**Mean nearest-neighbour distance and Fermi velocity of crystals that contain copper**

Listed are 9 crystals that contain copper together with their mean nearest-neighbour distance and Fermi velocity. The values were calculated in GPAW with PBE.

```
crystal          mean nearest-neighbour distance (Å)  mean Fermi velocity (×10⁵ m/s)
InCuO2 (R3m)                                    2.08                           1.845
MgCuPCl (Pmm2)                                  2.33                           4.657
CoCu (I4_1/amd)                                 2.52                           2.886
FeCoCuAu (Pmm2)                                 2.53                           4.180
Al2CuRh (P4mm)                                  2.54                           4.816
CoCu2Ag (C2/m)                                  2.58                           3.000
ZrAlCuAg (P4mm)                                 2.70                           4.370
In2Cu (R3m)                                     2.76                          10.381
InCu (P4/mmm)                                   2.87                          11.109
```

The largest mean nearest-neighbour distance in the table belongs to InCu (2.87 Å), the smallest to InCuO2 (2.08 Å). Crystals with a larger mean nearest-neighbour distance tend, on the whole, to have a higher Fermi velocity as well. An exception is CoCu2Ag compared with MgCuPCl: its mean nearest-neighbour distance is larger, 2.58 Å against 2.33 Å, yet its Fermi velocity, 3.000 ×10⁵ m/s, is lower than the 4.657 ×10⁵ m/s of MgCuPCl.